Computed elastic constant C11 and mean nearest-neighbour distance for crystals of space group R3c

For this numerical experiment the elastic constant C11 and mean nearest-neighbour distance of 11 crystals of space group R3c were calculated with MACE-MPA-0, using MACE 0.3.16, and the results are collected in the following table.

```
crystal,C11 (GPa),mean nearest-neighbour distance (Å)
AlInO3,344,1.95
ZnSiS3,119,2.29
NaTaO3,246,2.06
LiBiO3,143,2.03
AlInSe3,99,2.60
VGaO3,328,1.95
AlInS3,137,2.43
AlGaSe3,104,2.52
GaInS3,97,2.41
VAgS3,105,2.30
ScTiO3,274,2.03
```

At the upper end of the elastic constant C11 values stands AlInO3 with 344 GPa, and at the lower end stands GaInS3 with 97 GPa. As a rule, though not without exceptions, the crystals with a higher elastic constant C11 are those with a smaller mean nearest-neighbour distance. An exception to the trend appears when AlInS3 is compared with VAgS3. The elastic constant C11 of AlInS3, 137 GPa, is higher than that of VAgS3, 105 GPa, and still its mean nearest-neighbour distance is larger, 2.43 Å against 2.30 Å. Averaged over the 5 crystals that contain oxygen, the elastic constant C11 comes to 267 GPa, compared with 110 GPa for the others.